### Table of band gaps for crystals that contain potassium

For 7 crystals that contain potassium, the band gaps were calculated with r2SCAN+D3(BJ) using VASP, and the results are collected below. Each crystal structure had first been relaxed with r2SCAN, and these calculations build on that. Unlike the other columns, the mean atomic mass is not computed but simply read off from the formula.

```
crystal   structure  band gap (eV)  mean atomic mass (u)
K5NaS3        P-62m           1.89                  35.0
K5NaSe3       P-62m           1.63                  50.6
K5NaTe3       P-62m           1.55                  66.8
K2SnI6       P2_1/c           1.15                 106.5
K2SnI6       P4/mnc           0.93                 106.5
KCu4Se3      P4/mmm           0.00                  66.3
K3Ag3Bi2      P-6m2           0.00                 107.4
```

In general, where the band gap is larger, the mean atomic mass is lower, with some exceptions. It does not hold for K2SnI6 (P2_1/c) and KCu4Se3. Here the crystal with the larger band gap, K2SnI6 (P2_1/c) (1.15 eV against 0.00 eV), is also the one whose mean atomic mass is higher (106.5 u against 66.3 u). In the series K5NaS3 1.89 eV, K5NaSe3 1.63 eV, K5NaTe3 1.55 eV, only one element changes, moving down its group, and the band gap goes down at every step.